### Table of maximum zone-centre phonon frequency without LO shift and longitudinal speed of sound for crystals of three elements

For 12 crystals of three elements I ran PET-OMAD-S calculations in UPET to get the maximum zone-centre phonon frequency without LO shift and longitudinal speed of sound. The values are in the table.

```
crystal             max. phonon at Γ, no LO shift (cm⁻¹)  longitudinal speed of sound (km/s)
Sc4AlN5 (C2/m)                                     663.1                                9.81
TaSiC2 (R3m)                                       752.8                                6.38
Hf5CN4 (I4/m)                                      629.7                                5.91
HfTaN2 (P-3m1)                                     492.6                                5.80
Li2CuAs (P6_3/mmc)                                 421.3                                4.92
Si3Ge5Sn2 (R3m)                                    377.3                                4.65
NaInS2 (R-3m)                                      278.5                                4.64
ZrZnIr2 (Heusler)                                  216.3                                4.56
Ge2SnS3 (Cm)                                       231.2                                3.87
GaIn3Sb4 (R3m)                                     200.9                                3.52
Zn3SnTe4 (P4/mmm)                                  142.5                                3.46
ZnIn2Se4 (I-4)                                     213.3                                3.22
```

The maximum zone-centre phonon frequency without LO shift runs from 142.5 cm⁻¹ for Zn3SnTe4 up to 752.8 cm⁻¹ for TaSiC2. Where the longitudinal speed of sound is higher, the maximum zone-centre phonon frequency without LO shift is usually higher too. The rule is not strict.

One exception is Sc4AlN5: its longitudinal speed of sound is higher than that of TaSiC2 (9.81 km/s against 6.38 km/s), yet its maximum zone-centre phonon frequency without LO shift is lower (663.1 cm⁻¹ against 752.8 cm⁻¹). Averaged over the 3 crystals that contain nitrogen, the maximum zone-centre phonon frequency without LO shift is 595.1 cm⁻¹. For the rest it is 314.9 cm⁻¹.